# Comparison of c-axis product of resistivity and mean free path, elastic constant C33, density and shear modulus across crystals that contain titanium

This table collects the c-axis product of resistivity and mean free path, elastic constant C33, density and shear modulus of 15 crystals that contain titanium. The values come from PBEsol calculations carried out in VASP.

| crystal | structure | c-axis product of resistivity and mean free path (×10⁻¹⁶ Ω m²) | C33 (GPa) | density (g/cm³) | shear modulus (GPa) |
|---|---|---|---|---|---|
| TiAlCoPt | P4mm | 30.9 | 292.00 | 10.08 | 34 |
| Ti2Zn | P6_3/mmc | 5.8 | 220.83 | 5.75 | 48 |
| Ti3Zn2W | P4/mmm | 26.1 | 170.41 | 8.30 | 61 |
| TiCu | P4/nmm | 13.7 | 208.49 | 6.69 | 68 |
| Ti2InW | P4/mmm | 14.1 | 183.04 | 9.63 | 72 |
| TiNbPtRu | P4mm | 49.1 | 338.58 | 11.92 | 80 |
| TiNiSi4 | P4/mmm | 13.1 | 269.16 | 4.20 | 98 |
| Ti3Ru2W | P4/mmm | 12.2 | 363.88 | 10.05 | 99 |
| HfTiAsC | P4/mmm | 10.0 | 461.99 | 8.66 | 104 |
| TiWN | P4/nmm | 39.2 | 343.57 | 11.60 | 110 |
| TiIr2W | P4/mmm | 8.1 | 457.63 | 17.39 | 126 |
| ZrTiC2 | P4/mmm | 24.7 | 518.55 | 5.92 | 173 |
| HfTi2CN2 | I4/mmm | 8.0 | 644.16 | 8.40 | 196 |
| Ti2NbC2N | I4mm | 8.6 | 618.51 | 6.19 | 209 |
| Ti3C2N | P-3m1 | 16.8 | 546.55 | 5.18 | 209 |

A higher elastic constant C33 generally goes with a higher shear modulus. Compare TiAlCoPt and Ti2InW. The elastic constant C33 is higher for TiAlCoPt (292.00 GPa) than for Ti2InW (183.04 GPa), while the shear modulus is lower for TiAlCoPt (34 GPa) than for Ti2InW (72 GPa). The 5 crystals that contain carbon have a mean shear modulus of 178 GPa, against 80 GPa for the others.